The maximum gap near the Fermi level and outward shift of the neighbours of 7 point defects in crystals that contain niobium were computed with PBE in GPAW. The table collects the results.

| crystal | crystal structure | defect | max. gap near the Fermi level (eV) | mean outward shift of neighbours (Å) |
|---|---|---|---|---|
| Rb3NbO8 | I-42m | O vacancy (5-fold site), cell of 23 atoms | 2.73 | −0.63 |
| Sr2ScNbO6 | I4/m | O vacancy (6-fold site), cell of 29 atoms | 2.50 | 0.03 |
| NbTl3Se2S2 | Fmm2 | S-on-Tl antisite (6-fold site), cell of 32 atoms | 1.65 | 0.24 |
| TaNbO5 | Pmm2 | Nb-on-Ta antisite (5-fold site), cell of 28 atoms | 1.62 | −0.01 |
| Ta3NbO10 | Amm2 | Ta vacancy (site 1 of 3), cell of 27 atoms | 1.57 | −0.03 |
| TaNbV2O10 | Pm | V vacancy (4-fold site), cell of 27 atoms | 1.36 | 0.30 |
| NbReWS6 | – | S vacancy (next to 2 Nb and 1 W), sheet, cell of 26 atoms | 1.04 | −0.02 |

The largest outward shift of the neighbours in the table is that of the V vacancy in TaNbV2O10, 0.30 Å. The smallest is that of the O vacancy in Rb3NbO8, −0.63 Å. Across the table, the outward shift of the neighbours does not predict the maximum gap near the Fermi level in any clear way.